**Results for crystals that contain hafnium: Fermi velocity and density of states near the Fermi level**

We calculated the Fermi velocity and density of states near the Fermi level of 9 crystals that contain hafnium with PBEsol, using FLEUR MaX-R8.1, and collected the results in this table. All geometries were relaxed with r2SCAN first, and the values here were calculated on those. The mean atomic mass column comes straight from the chemical formula, not from the calculations.

```
crystal  structure  mean atomic mass (u)  mean Fermi velocity (×10⁵ m/s)  DOS within 0.2 eV of the Fermi level (states/eV per atom)
Hf2Pd       I4/mmm                 154.5                             4.6                                                       0.63
HfW2N         Cmmm                 140.0                             3.5                                                       0.71
Hf2AlC        R-3m                  99.0                             5.4                                                       0.29
HfCl2     fluorite                  83.1                             2.0                                                       1.33
HfTiC          R3m                  79.5                             3.2                                                       0.60
HfSi2       I4/mmm                  78.2                             5.5                                                       0.68
HfSi2       P6/mmm                  78.2                             7.5                                                       0.52
ZrHfCN         R3m                  73.9                             8.4                                                       0.25
HfF2        I4/mmm                  72.2                             3.8                                                       0.53
```

- Among these, HfCl2 has the highest density of states near the Fermi level (1.33 states/eV per atom) and ZrHfCN has the lowest density of states near the Fermi level (0.25 states/eV per atom).
- Crystals with a higher Fermi velocity tend to have a lower density of states near the Fermi level.
- HfSi2 (I4/mmm) and HfF2 go against the trend. With 5.5 ×10⁵ m/s against 3.8 ×10⁵ m/s, HfSi2 (I4/mmm) has the higher Fermi velocity, yet its density of states near the Fermi level of 0.68 states/eV per atom is higher than the 0.53 states/eV per atom of HfF2.
- The 3 crystals that contain carbon have a mean density of states near the Fermi level of 0.38 states/eV per atom, the others one of 0.73 states/eV per atom.